Point defects in crystals that contain aluminium: change in volume per atom and distance to the site's neighbours

Below are the change in volume per atom and distance to the site's neighbours of 10 point defects in crystals that contain aluminium. All values come from PBE calculations run in the unnamed plane-wave code.

```
crystal     crystal structure                                                              defect  change in volume (%)  mean distance to neighbours (Å)
Al5BiSb4                I-4m2                                          Sn-doped, cell of 50 atoms                -0.255                             2.66
AlNi                     R-3m                                          Li-doped, cell of 32 atoms                 0.834                             2.66
Al6As                    R-3m                                                            2.08% Ge                -0.105                             2.63
Al3CuPt                  P3m1  Fe-doped, +2% biaxial strain in the (0001) plane, cell of 45 atoms                -0.455                             2.60
Ti2AlPt2P                 R3m                                          Ir-doped, cell of 24 atoms                -0.334                             2.54
AlGa2In3P6                 Cm                                           N-doped, cell of 36 atoms                -2.801                             2.20
Al3InO6                    R3                                          Ge-doped, cell of 40 atoms                 1.748                             2.06
Al2GaN3                    Cm                                          Zn-doped, cell of 36 atoms                 0.331                             2.03
GaAlN2                   P3m1                                          Zn-doped, cell of 32 atoms                 0.263                             2.01
Al2S3                      Cc                                           N-doped, cell of 30 atoms                -1.383                             1.80
```

No clear connection between the change in volume per atom and the distance to the site's neighbours appears in these data.